This table holds the mean nearest-neighbour distance and longitudinal speed of sound for 16 crystals of space group Pm that contain sulfur. None of it is measured: the numbers were computed with Stillinger-Weber, using LAMMPS 22 Jul 2025.

```
crystal        mean nearest-neighbour distance (Å)  longitudinal speed of sound (km/s)
Hg4TeSe2S                                    2.604                               3.060
ZnCd2HgSe2S2                                 2.491                               4.235
Hg4TeSeS2                                    2.581                               3.184
Cd5Te3SeS                                    2.662                               3.740
ZnHg3Se2S2                                   2.474                               3.607
ZnHg3SeS3                                    2.461                               3.793
Zn3Cd3Te4SeS                                 2.572                               4.013
Zn3HgSeS3                                    2.400                               4.546
Zn3Cd2HgS6                                   2.401                               4.754
Cd4TeSeS2                                    2.571                               4.198
Zn7CdTe4Se2S2                                2.505                               4.772
Zn2Cd2Se3S                                   2.449                               4.563
Cd6TeSe3S2                                   2.583                               4.153
Zn6Cd2TeSeS6                                 2.401                               5.322
Zn2Cd2Te2SeS                                 2.541                               4.224
Zn5Cd2HgS8                                   2.375                               5.124
```

Crystals with a higher longitudinal speed of sound tend to have a smaller mean nearest-neighbour distance, though this is a tendency and not a strict rule. Take Cd4TeSeS2 (longitudinal speed of sound 4.198 km/s, mean nearest-neighbour distance 2.571 Å) and ZnHg3Se2S2 (longitudinal speed of sound 3.607 km/s, mean nearest-neighbour distance 2.474 Å). The first has the higher longitudinal speed of sound, but its mean nearest-neighbour distance is larger, which goes against the trend. The highest longitudinal speed of sound belongs to Zn6Cd2TeSeS6, with 5.322 km/s, and the lowest longitudinal speed of sound to Hg4TeSe2S, with 3.060 km/s.